The table covers 10 sheets that contain tungsten. Each row gives mean nearest-neighbour distance and energy above the bulk as calculated with CHGNet 0.3.0+D3(BJ), using the chgnet package.

```
crystal          form  mean nearest-neighbour distance (Å)  energy above the bulk (J/m²)
ZnWO4        2 layers                                1.881                         0.432
WSeS     single layer                                2.456                         0.538
WTeSe        3 layers                                2.615                         0.639
WMo2S6       2 layers                                2.406                         0.488
W2TeS3   single layer                                2.453                         0.530
WMoSe4   single layer                                2.534                         0.519
WSe2         4 layers                                2.540                         0.539
W2SeS3   single layer                                2.429                         0.513
WMoS4    single layer                                2.409                         0.484
W2Se3S   single layer                                2.477                         0.525
```

The energy above the bulk ranges from 0.432 J/m² for ZnWO4 up to 0.639 J/m² for WTeSe. On the whole, the energy above the bulk rises with the mean nearest-neighbour distance: where the mean nearest-neighbour distance is larger, the energy above the bulk tends to be higher too. WMoSe4 and WSeS go against this: WMoSe4 has the larger mean nearest-neighbour distance (2.534 Å against 2.456 Å), yet its energy above the bulk is lower, 0.519 J/m² against 0.538 J/m². Of the crystals in the table, 6 contain selenium. Their mean energy above the bulk is 0.545 J/m², against 0.483 J/m² for the others.